**Crystals of space group R-3c: mean nearest-neighbour distance and band gap**

Calculated with LDA in GPAW 26.7.0: mean nearest-neighbour distance and band gap of 16 crystals of space group R-3c. Mean atomic mass is a property of the formula, not a result of these runs.

| crystal | mean atomic mass (u) | mean nearest-neighbour distance (Å) | band gap (eV) |
|---|---|---|---|
| CdSe3C | 72 | 2.02 | 0.18 |
| MgCO3 | 17 | 1.44 | 5.00 |
| CaCO3 | 20 | 1.49 | 5.00 |
| Ga2O3 | 37 | 1.94 | 2.75 |
| NbAl5 | 38 | 2.72 | 0.00 |
| MgSiO3 | 20 | 1.68 | 3.83 |
| Al5Mo | 38 | 2.69 | 0.00 |
| Ag2Cl3 | 64 | 2.55 | 0.00 |
| AlGaO3 | 29 | 1.86 | 2.84 |
| AlBiO3 | 57 | 1.99 | 2.52 |
| YScO3 | 36 | 2.07 | 3.77 |
| MgGeO3 | 29 | 1.79 | 2.42 |
| AlH3 | 8 | 1.72 | 2.34 |
| Al5W | 53 | 2.69 | 0.00 |
| Na2Cl3 | 30 | 2.69 | 0.00 |
| YCoO3 | 39 | 1.94 | 0.24 |

Sorting by mean nearest-neighbour distance brings out an inverse trend. A larger mean nearest-neighbour distance generally means a smaller band gap. Against the trend, YScO3 has a larger mean nearest-neighbour distance than AlH3, 2.07 Å against 1.72 Å, and a band gap that is larger, 3.77 eV against 2.34 eV. Mean band gap: 3.15 eV for the 9 crystals that contain oxygen, 0.36 eV for the others. With mean nearest-neighbour distance values of 2.02 Å and 1.99 Å, CdSe3C and AlBiO3 are almost alike. In band gap they are not: 0.18 eV against 2.52 eV.